### Worked example: band gap, density and volume per atom of crystals that contain oxygen

Let us work through a set of 9 crystals that contain oxygen. Their band gap, density and volume per atom were calculated with VASP at the MS2 level and are listed below. One column is different: the mean atomic mass is simply taken from the formula of each crystal.

```
crystal	band gap (eV)	mean atomic mass (u)	density (g/cm³)	volume per atom (Å³)
SiO2 (rutile)	6.184	20.03	4.27	7.792
Mg2TiO4 (spinel)	4.784	22.92	3.62	10.529
Si2GeO6 (C2)	4.988	24.98	3.19	13.013
Mg2GeO4 (spinel)	3.449	26.46	4.35	10.110
CaO (rock salt)	4.041	28.04	3.33	13.985
LaCoO3 (R-3c)	1.011	49.17	7.46	10.950
TiWO4 (I-4m2)	0.000	49.28	7.50	10.918
Y4BiAsO4 (C2/m)	0.000	70.35	6.16	18.966
Nb4Sb2O (P-6m2)	0.000	90.16	8.15	18.380
```

Here the two properties run against each other: where the mean atomic mass is higher, the band gap is usually smaller. Compare Si2GeO6 and Mg2TiO4. Si2GeO6 has the higher mean atomic mass, 24.98 u against 22.92 u. But its band gap, 4.988 eV, is larger than the 4.784 eV of Mg2TiO4.